Computed values: outward shift of the neighbours, maximum shift of a host atom and defect formation energy of point defects in crystals that contain molybdenum

Each row is one of 10 point defects in crystals that contain molybdenum. The outward shift of the neighbours, maximum shift of a host atom and defect formation energy come from calculations with PET-MAD-S 1.6. The program was UPET.

| crystal | crystal structure | defect | mean outward shift of neighbours (Å) | max. shift of a host atom (Å) | defect formation energy (eV) |
|---|---|---|---|---|---|
| InMo6As | Pm-3 | In vacancy, cell of 31 atoms | -0.1 | 0.10 | 1.96 |
| ScTaMo4 | F-43m | Mo vacancy, cell of 23 atoms | -0.1 | 0.09 | 3.07 |
| V2RuMo | Heusler | Mo vacancy, cell of 31 atoms | -0.1 | 0.06 | 2.04 |
| WMoSi4 | P2 | W vacancy (site 2 of 3), cell of 35 atoms | -0.1 | 0.10 | 2.12 |
| MoS3 | Imma | Mo-on-S antisite (2-fold site), cell of 32 atoms | 0.0 | 0.74 | 2.43 |
| Nb2W2Mo | I4/mmm | Mo-on-Nb antisite, cell of 25 atoms | 0.0 | 0.03 | 0.17 |
| Al5CuWMo | P4/mmm | Cu vacancy, cell of 31 atoms | 0.0 | 0.04 | 1.45 |
| TiNbRuMo | F-43m | Ru-on-Ti antisite, cell of 32 atoms | 0.0 | 0.04 | 0.32 |
| NbW2Mo | C2/m | Nb-on-Mo antisite, cell of 32 atoms | 0.0 | 0.02 | -0.04 |
| TaMo3Se8 | – | Se vacancy (site 2 of 4), sheet, cell of 35 atoms | 0.0 | 0.11 | 2.98 |

The Mo-on-S antisite in MoS3 has the largest maximum shift of a host atom in the table, at 0.74 Å. The Nb-on-Mo antisite in NbW2Mo has the smallest maximum shift of a host atom, at 0.02 Å. Here maximum shift of a host atom and defect formation energy mostly rise together. A larger maximum shift of a host atom usually comes with a higher defect formation energy. The Mo-on-S antisite in MoS3 is an exception. Its maximum shift of a host atom is larger than that of the Mo vacancy in ScTaMo4 (0.74 Å against 0.09 Å). Yet its defect formation energy is lower: 2.43 eV against 3.07 eV. We treat neutral defects only. Their energies refer to exchange of atoms with the pure elements.